**Calculated band gaps for crystals that contain indium**

Values of band gaps for 14 crystals that contain indium follow. They were calculated with HSEsol in the unnamed code. Geometries come from a prior relaxation with PBE+D3(BJ). The mean atomic mass requires no calculation, only the formula.

| crystal | structure | mean atomic mass (u) | band gap (eV) |
|---|---|---|---|
| InSb3Se6 | R3m | 95.4 | 0.2 |
| InS | R3m | 73.4 | 1.4 |
| NaIn2CuI8 | P3m1 | 110.9 | 0.0 |
| InAuBr4 | P3m1 | 105.2 | 0.0 |
| Ga3In3TeSe5 | Cm | 89.7 | 1.1 |
| In2Te3 | R-3m | 122.5 | 0.0 |
| NaInBr4 | P3m1 | 76.2 | 0.4 |
| In2O3 | Fdd2 | 55.5 | 1.9 |
| Ga3InSe4 | P3m1 | 80.0 | 1.3 |
| InCuI4 | P3m1 | 114.3 | 0.0 |
| InTe | R3m | 121.2 | 0.8 |
| NaInI4 | P3m1 | 107.6 | 0.0 |
| InAgBr4 | P3m1 | 90.4 | 0.0 |
| NaInCl4 | P3m1 | 46.6 | 1.2 |

In the series NaInCl4 1.2 eV, NaInBr4 0.4 eV, NaInI4 0.0 eV, one element moves down its group and the band gap falls at each step. On the whole, the band gap is smaller where the mean atomic mass is higher. InTe is an exception: its mean atomic mass is higher than that of InAgBr4 (121.2 u against 90.4 u), yet its band gap is larger (0.8 eV against 0.0 eV). Mean band gap: 0.0 eV for the 3 crystals that contain iodine, 0.8 eV for the rest. The mean atomic mass hardly separates Ga3In3TeSe5 (89.7 u) from InAgBr4 (90.4 u), while the band gap does, at 1.1 eV and 0.0 eV.